# Computed formation energy and mean nearest-neighbour distance across crystals of space group P-3m1 that contain nitrogen

For 13 crystals of space group P-3m1 that contain nitrogen, I calculated formation energy and mean nearest-neighbour distance with SevenNet-l3i5 in SevenNet 0.13.0, and the table collects them.

```
crystal     formation energy (eV/atom)  mean nearest-neighbour distance (Å)
Hf2SN2                           -1.80                                 2.26
Hf5TiN6                          -1.78                                 2.24
Hf2TiN3                          -1.76                                 2.22
Zr2TiN3                          -1.69                                 2.23
Hf2NbN3                          -1.51                                 2.23
Hf2RuN3                          -0.96                                 2.19
TaNb2N3                          -0.90                                 2.21
VMoN2                            -0.76                                 2.12
TaWN2                            -0.50                                 2.20
TaMo2N3                          -0.47                                 2.11
Mn9AgIr2N3                       -0.18                                 2.08
Mn9Ag2IrN3                       -0.15                                 2.11
MnAg2N2                           0.30                                 2.20
```

By and large, the mean nearest-neighbour distance is smaller for crystals whose formation energy is higher. Compare MnAg2N2 with TaMo2N3: MnAg2N2 has the higher formation energy, 0.30 eV/atom against -0.47 eV/atom, while its mean nearest-neighbour distance of 2.20 Å is larger than the 2.11 Å of TaMo2N3. Of all entries, Hf2SN2 shows the largest mean nearest-neighbour distance, 2.26 Å, and Mn9AgIr2N3 the smallest, 2.08 Å.